This table contains 14 crystals of two elements together with their Fermi velocity, degree of spin polarisation near the Fermi level and volume per atom. None of the values were taken from elsewhere, since I calculated all of them with PBEsol in VASP.

| crystal | structure | mean Fermi velocity (×10⁵ m/s) | degree of spin polarisation (%) | volume per atom (Å³) |
|---|---|---|---|---|
| Fe2Pd | Immm | 3.239 | 69 | 12.674 |
| FeCo | WC type | 2.543 | 12 | 9.818 |
| MnN | NiAs type | 2.148 | 28 | 7.960 |
| CrFe2 | Fmmm | 3.422 | 23 | 10.854 |
| MnCo3 | R-3m | 2.635 | 41 | 10.882 |
| ErTl3 | Cu3Au type | 1.916 | 80 | 25.901 |
| Ce3Ga | Cu3Au type | 1.325 | 15 | 23.190 |
| Fe3Pd | R-3m | 2.850 | 61 | 12.445 |
| CoMo3 | Immm | 3.496 | 25 | 14.214 |
| Co3Pd | R-3m | 2.944 | 71 | 11.624 |
| CoRu2 | fluorite | 3.160 | 14 | 14.054 |
| NiCu | Pmmn | 2.297 | 44 | 10.818 |
| GdGa | R-3m | 4.697 | 26 | 24.688 |
| Fe3Ni | I4/mmm | 2.615 | 29 | 10.303 |

- The degree of spin polarisation near the Fermi level ranges from 12 % for FeCo to 80 % for ErTl3.
- I also checked whether the volume per atom depends on the degree of spin polarisation near the Fermi level, but the values in the table show no clear link.
- For the 3 crystals that contain palladium, I got a mean degree of spin polarisation near the Fermi level of 67 %, compared with 31 % for all other crystals in the table.